# Values of ionisation energy and band gap for sheets that contain molybdenum

Calculated ionisation energy and band gap are given here for 7 sheets that contain molybdenum. The method is PBE0@PBE, and the program is GPAW. Before these calculations, all structures were relaxed with PBE+D3(BJ).

```
crystal           form  ionisation energy (eV)  band gap (eV)
Mo2Se3S       2 layers                     5.4          2.217
WMoSe4        4 layers                     5.4          2.034
MoSe2         2 layers                     5.6          2.266
WMoS4         3 layers                     5.8          2.214
MoS2          2 layers                     6.0          2.432
CdMoTeO6  single layer                     9.3          5.458
ZrMo2O8       2 layers                    10.4          5.681
```

The table shows a tendency. As the band gap grows, the ionisation energy mostly grows as well. The tendency fails for Mo2Se3S and WMoS4. The band gap is 2.217 eV for Mo2Se3S and 2.214 eV for WMoS4. The ionisation energy is 5.4 eV for Mo2Se3S and 5.8 eV for WMoS4, so that of Mo2Se3S is lower. In the table, 3 crystals contain selenium. Their mean band gap is 2.172 eV, against 3.946 eV for the rest. Of the crystals in the table, ZrMo2O8 has the largest band gap, at 5.681 eV. The smallest band gap belongs to WMoSe4, at 2.034 eV.